For this table we took 10 crystals that contain platinum and ran r2SCAN calculations in VASP 6.6.1 to get their volumes per atom. The mean atomic mass was simply worked out from each formula and was not part of the calculated results.

```
crystal         structure  mean atomic mass (u)  volume per atom (Å³)
Al7CoNi4Pt2            Pm                    62                  12.5
YPt                  Pnma                   142                  22.1
Al2PtIr           Heusler                   110                  14.0
Ca2PtRhO6            C2/m                    47                  11.3
PtIr                 Cmmm                   194                  15.1
Ba2PtF6            I4/mmm                    65                  16.0
YPtSb        half-Heusler                   135                  23.8
Ni3PtSi4               R3                    60                  12.0
TaPtSi               Pnma                   135                  15.1
Al2Cu5Pt             R-3m                    71                  12.6
```

When we lined up volume per atom against mean atomic mass, the crystals with a larger volume per atom mostly had a higher mean atomic mass too, though not in every case. An exception we marked was YPtSb. Its volume per atom of 23.8 Å³ was larger than the 15.1 Å³ of PtIr, but its mean atomic mass of 135 u came out lower than the 194 u of PtIr. Of all the crystals, YPtSb had the largest volume per atom, 23.8 Å³, and Ca2PtRhO6 had the smallest volume per atom, 11.3 Å³.